For 6 titanium vacancies we calculated the maximum atomic spin moment and maximum gap near the Fermi level with PBEsol, using VASP 6.6.1. The results are collected in the table below.

```
crystal    crystal structure                                      defect  max. spin moment of an atom (μB)  max. gap near the Fermi level (eV)
BaTiO3                  Amm2                Ti vacancy, cell of 29 atoms                              0.37                                2.42
LiTi2InO6                 R3  Ti vacancy (site 1 of 2), cell of 39 atoms                              0.57                                2.59
ZrTiO4                  Pmma                Ti vacancy, cell of 47 atoms                              0.71                                1.71
TiNiO3                   R-3                Ti vacancy, cell of 39 atoms                              1.48                                0.26
Ti2CoNiO6                 R3  Ti vacancy (site 2 of 2), cell of 39 atoms                              2.75                                0.31
TiMnO3                   R-3                Ti vacancy, cell of 39 atoms                              4.24                                0.24
```

The Ti vacancy in LiTi2InO6 shows the largest maximum gap near the Fermi level (2.59 eV) and the Ti vacancy in TiMnO3 the smallest (0.24 eV). Crystals with a larger maximum gap near the Fermi level generally have a smaller maximum atomic spin moment. The comparison of the Ti vacancy in LiTi2InO6 with the Ti vacancy in BaTiO3 runs counter to this trend. Although the Ti vacancy in LiTi2InO6 has the larger maximum gap near the Fermi level of the two (2.59 eV against 2.42 eV), its maximum atomic spin moment is larger (0.57 μB against 0.37 μB).